Using SIESTA 5.4.2 with PBE+D3(BJ), I obtained the effective electron mass and volume per atom of 9 crystals that contain sodium, listed in the table below. The column with the mean atomic mass is determined by the formula of each crystal rather than by the calculations.

| crystal | structure | mean atomic mass (u) | electron mass (mₑ) | volume per atom (Å³) |
|---|---|---|---|---|
| Ba2NaLiSb2 | P-62m | 91 | 0.243 | 32.7 |
| Na2Te3 | Cmce | 86 | 0.190 | 30.4 |
| Na3LiBr4 | Pm-3m | 49 | 0.328 | 24.5 |
| K3Ba2NaSn2O8 | P1 | 49 | 0.361 | 17.1 |
| KBaNaSnO4 | P-1 | 48 | 0.342 | 16.7 |
| KBa2Na3Sn2O8 | P1 | 47 | 0.339 | 16.1 |
| NaLi3Br4 | Pm-3m | 45 | 0.330 | 21.5 |
| NaPF4 | Cmcm | 22 | 1.481 | 15.2 |
| Na2CO3 | P6_3/mmc | 18 | 0.600 | 12.2 |

The volume per atom ranges from 12.2 Å³ for Na2CO3 to 32.7 Å³ for Ba2NaLiSb2. Looking at the volumes per atom and effective electron masses together, a larger volume per atom is mostly accompanied by a smaller effective electron mass. The tendency does not hold for K3Ba2NaSn2O8 and KBa2Na3Sn2O8. The volume per atom of K3Ba2NaSn2O8 is larger (17.1 Å³, against 16.1 Å³ for KBa2Na3Sn2O8). Its effective electron mass is larger (0.361 mₑ, against 0.339 mₑ). Averaged over the 4 crystals that contain oxygen, the volume per atom is 15.5 Å³. For the remaining crystals, the mean is 24.9 Å³.